## Worked example: maximum shift of a host atom and outward shift of the neighbours of indium vacancies

The table below lists the maximum shift of a host atom and outward shift of the neighbours of 14 indium vacancies. All values were calculated with SevenNet-l3i5+D3(BJ) in SevenNet 0.13.0.

```
crystal      crystal structure                                                defect  max. shift of a host atom (Å)  mean outward shift of neighbours (Å)
GaInSbAs                   R3m                          In vacancy, cell of 27 atoms                          0.396                                -0.392
InAs               zinc blende                          In vacancy, cell of 31 atoms                          0.384                                -0.384
YScInN3                   Pmmm            In vacancy (site 2 of 2), cell of 23 atoms                          0.139                                 0.096
GaIn3Te2Se2               P3m1            In vacancy (site 1 of 3), cell of 31 atoms                          1.346                                -0.755
In6Se5S                     Cm            In vacancy (site 2 of 6), cell of 35 atoms                          1.405                                -0.787
AlIn2N3                   P3m1            In vacancy (site 2 of 4), cell of 35 atoms                          0.122                                 0.046
InS                        R3m            In vacancy (site 2 of 2), cell of 27 atoms                          1.328                                -0.766
In5Sb3As2                  R3m            In vacancy (site 4 of 5), cell of 29 atoms                          0.430                                -0.429
AlGaInN3                    Cm            In vacancy (site 1 of 2), cell of 23 atoms                          0.253                                 0.050
Ga2In2Se3S                P3m1  In vacancy (next to 1 In and 3 Se), cell of 31 atoms                          1.322                                -0.121
AlIn3P4                  P-43m                          In vacancy, cell of 31 atoms                          0.270                                -0.264
AlInO3                     R3c                          In vacancy, cell of 39 atoms                          0.136                                 0.128
AlGaIn2O6                   Cm            In vacancy (6-fold site), cell of 29 atoms                          0.375                                 0.132
Sc2Al2InN5                 R3m                          In vacancy, cell of 39 atoms                          0.155                                 0.074
```

In general, the outward shift of the neighbours tends to be smaller where the maximum shift of a host atom is larger. This is a tendency, not a strict rule. An exception to this tendency is formed by the In vacancy in AlGaIn2O6 and the In vacancy in AlIn2N3. The maximum shift of a host atom of the In vacancy in AlGaIn2O6 is larger (0.375 Å against 0.122 Å), yet its outward shift of the neighbours (0.132 Å) is larger than that of the In vacancy in AlIn2N3 (0.046 Å). The In vacancy in GaIn3Te2Se2 and the In vacancy in Ga2In2Se3S have nearly the same maximum shift of a host atom, 1.346 Å and 1.322 Å, but clearly different values of outward shift of the neighbours: -0.755 Å for the In vacancy in GaIn3Te2Se2 and -0.121 Å for the In vacancy in Ga2In2Se3S.